**Results for electronic permittivity and minimum direct gap of crystals that contain nitrogen**

This table contains 14 crystals that contain nitrogen. Their electronic permittivity and minimum direct gap were computed in VASP with PBEsol. Before the values were calculated, the structures were relaxed with PBE.

\begin{tabular}{lrrr}
\hline
crystal & structure & electronic relative permittivity & minimum direct gap (eV) \\
\hline
ScAlIn2N4 & P-42m & 6.80 & 1.47 \\
GaN & zinc blende & 6.19 & 1.50 \\
GaN & wurtzite & 6.07 & 1.67 \\
Ge3N4 & Fd-3m & 7.07 & 1.85 \\
YScInN3 & P3m1 & 9.52 & 1.98 \\
Mg2SiSnN4 & I-4 & 5.28 & 2.27 \\
GaN & rock salt & 8.55 & 2.39 \\
YAl2N3 & P3m1 & 6.18 & 2.57 \\
ScAlB2N4 & P-42m & 6.46 & 2.63 \\
Al2GaN3 & P3m1 & 5.06 & 2.78 \\
ScAlN2 & P3m1 & 5.94 & 3.14 \\
Al2BN3 & P3m1 & 4.86 & 3.94 \\
Si3N4 & P6\_3/m & 4.33 & 4.31 \\
BN & wurtzite & 4.66 & 8.14 \\
\hline
\end{tabular}

The highest electronic permittivity in the table is found for YScInN3 (9.52), the lowest for Si3N4 (4.33). Where the electronic permittivity is higher, the minimum direct gap is mostly smaller.

This tendency is not followed by GaN (rock salt) and GaN (zinc blende). Although GaN (rock salt) has the higher electronic permittivity (8.55, compared with 6.19 for GaN (zinc blende)), its minimum direct gap of 2.39 eV is larger than the 1.50 eV of GaN (zinc blende). A further exception is found for YScInN3 and ScAlIn2N4: the electronic permittivity of YScInN3 is higher (9.52 against 6.80), yet its minimum direct gap is larger (1.98 eV against 1.47 eV).